## Maximum gap near the Fermi level and maximum atomic spin moment for a set of point defects in crystals that contain sulfur

We report here the maximum gap near the Fermi level and maximum atomic spin moment of 10 point defects in crystals that contain sulfur, each calculated with HSE06 in VASP 6.6.1. For the geometries, we relied on an earlier relaxation with r2SCAN.

| crystal | crystal structure | defect | max. gap near the Fermi level (eV) | max. spin moment of an atom (μB) |
|---|---|---|---|---|
| GaInS2 | – | Ga vacancy, sheet, cell of 35 atoms | 1.937 | 0.070 |
| Tl2SnAs2S6 | P-3 | Pb-doped, cell of 33 atoms | 1.468 | 0.114 |
| CdHgS2 | R3m | Cd vacancy, cell of 27 atoms | 0.965 | 0.119 |
| SiS2 | I-42d | Cu-doped, cell of 24 atoms | 3.100 | 0.124 |
| Ga2Ag2TeS3 | C2 | Pb-doped, cell of 32 atoms | 0.896 | 0.146 |
| AlS | – | Sn-doped, sheet, cell of 36 atoms | 2.360 | 0.186 |
| CuCSN | R3m | B-doped, cell of 52 atoms | 2.830 | 0.238 |
| ZnCd2Se2S | Cm | 16.7% Cu | 0.996 | 0.389 |
| ZnS | wurtzite | Ir-doped, cell of 36 atoms | 1.917 | 1.842 |
| MgZnCd2S4 | P3m1 | Mn-doped, cell of 32 atoms | 2.597 | 4.489 |

Among the crystals listed, the largest maximum atomic spin moment is found for Mn-doped MgZnCd2S4, at 4.489 μB, while the Ga vacancy in GaInS2 has the smallest, at 0.070 μB. For these crystals, knowing the maximum atomic spin moment gives little indication of the maximum gap near the Fermi level. Of the crystals in the table, 3 contain zinc. Their mean maximum atomic spin moment is 2.240 μB, whereas that of the others is 0.142 μB.